**Density of states near the Fermi level, density and lattice parameter a of crystals of space group Pmm2 that contain silicon: calculated values**

The table lists the density of states near the Fermi level, density and lattice parameter a of 8 crystals of space group Pmm2 that contain silicon, as calculated with WC in SIESTA 5.4.2.

| crystal | DOS within 0.2 eV of the Fermi level (states/eV per atom) | density (g/cm³) | a (Å) |
|---|---|---|---|
| SiGe2C | 0.23 | 4.7 | 3.201 |
| ZnAg6Si | 0.24 | 9.5 | 2.891 |
| Ni2SiGe | 0.31 | 7.4 | 3.156 |
| TiNbW2Si4 | 0.47 | 8.7 | 3.100 |
| ZrTi3Si2Ge2 | 0.51 | 5.7 | 3.723 |
| TiNbMo2Si4 | 0.51 | 6.2 | 3.115 |
| HfTi3Si2Ge2 | 0.54 | 6.9 | 3.711 |
| TiNbV2Si4 | 0.57 | 5.2 | 3.191 |

A tendency is seen for the lattice parameter a to fall as the density rises: a higher density mostly goes with a smaller lattice parameter a. Against the trend, a higher density is found for ZrTi3Si2Ge2 than for SiGe2C (5.7 g/cm³ and 4.7 g/cm³), whereas the lattice parameter a of ZrTi3Si2Ge2 is larger: 3.723 Å, compared with 3.201 Å. Of all entries, ZnAg6Si has the highest density, at 9.5 g/cm³, while SiGe2C has the lowest, at 4.7 g/cm³.